All values in the table are calculated. They cover the volume per atom and longitudinal speed of sound of 13 crystals of space group P4/mmm and come from PBEsol runs in Quantum ESPRESSO 7.5.

| crystal | volume per atom (Å³) | longitudinal speed of sound (km/s) |
|---|---|---|
| TiNbH4 | 7.33 | 6.7 |
| NbAlCo2 | 12.41 | 6.6 |
| VPd | 13.63 | 6.2 |
| Ti2FeRe | 13.68 | 5.9 |
| PtRu | 14.10 | 5.6 |
| ScAlRh2 | 14.54 | 6.1 |
| SrCdO2 | 15.50 | 5.4 |
| YScS2 | 18.85 | 6.3 |
| Ca2MgSbN | 20.20 | 6.0 |
| KNaCl2 | 26.64 | 4.2 |
| LiLa | 27.88 | 3.1 |
| La2SbAs | 31.14 | 4.2 |
| K2ICl | 37.21 | 3.0 |

- The longitudinal speed of sound generally runs against the volume per atom: where one is larger, the other is usually lower.
- Not every pair fits. YScS2 has a volume per atom of 18.85 Å³ and Ti2FeRe one of 13.68 Å³, yet the longitudinal speed of sound of YScS2 (6.3 km/s) is higher than that of Ti2FeRe (5.9 km/s).
- K2ICl has the largest volume per atom in the table (37.21 Å³), and TiNbH4 the smallest volume per atom (7.33 Å³).